**Outward shift of the neighbours, defect formation energy and maximum gap near the Fermi level for copper vacancies**

The table below lists 9 copper vacancies with their outward shift of the neighbours, defect formation energy and maximum gap near the Fermi level. All values were calculated with r2SCAN in VASP.

| crystal | crystal structure | defect | mean outward shift of neighbours (Å) | defect formation energy (eV) | max. gap near the Fermi level (eV) |
|---|---|---|---|---|---|
| GaInCu2O4 | P-3m1 | Cu vacancy, cell of 31 atoms | 0.06 | 1.341 | 1.232 |
| GaCuO2 | P6_3/mmc | Cu vacancy, cell of 31 atoms | 0.05 | 1.327 | 1.679 |
| VCu3Se4 | P-43m | Cu vacancy, cell of 31 atoms | -0.07 | 1.081 | 0.973 |
| Cu2ZnSnS4 | I-4 | Cu vacancy (site 2 of 2), cell of 31 atoms | -0.05 | 0.891 | 0.780 |
| Cu3TeS3Cl | R3m | Cu vacancy, cell of 31 atoms | 0.01 | 0.661 | 1.105 |
| CdCu2SnTe4 | I-42m | Cu vacancy, cell of 31 atoms | -0.09 | 0.434 | 0.310 |
| GaCuTe2 | I-42d | Cu vacancy, cell of 31 atoms | -0.11 | 0.408 | 0.900 |
| Cu4I3Cl | P-43m | Cu vacancy, cell of 31 atoms | -0.01 | -0.544 | 1.602 |
| CuI | zinc blende | Cu vacancy, cell of 31 atoms | -0.04 | -1.077 | 1.897 |

The Cu vacancy in GaInCu2O4 comes out on top in outward shift of the neighbours, at 0.06 Å, while the Cu vacancy in GaCuTe2 sits at the bottom with -0.11 Å. If you compare pairs of crystals, the one with the larger maximum gap near the Fermi level mostly also has the larger outward shift of the neighbours.

Compare the Cu vacancy in CuI with the Cu vacancy in GaInCu2O4: the Cu vacancy in CuI has a larger maximum gap near the Fermi level (1.897 eV versus 1.232 eV), and still its outward shift of the neighbours of -0.04 Å is smaller than the 0.06 Å of the Cu vacancy in GaInCu2O4. The 3 crystals that contain tellurium have a mean outward shift of the neighbours of -0.06 Å. For the others the mean is -0.01 Å.

The defects are neutral, and their energies are for atoms exchanged with the pure elements.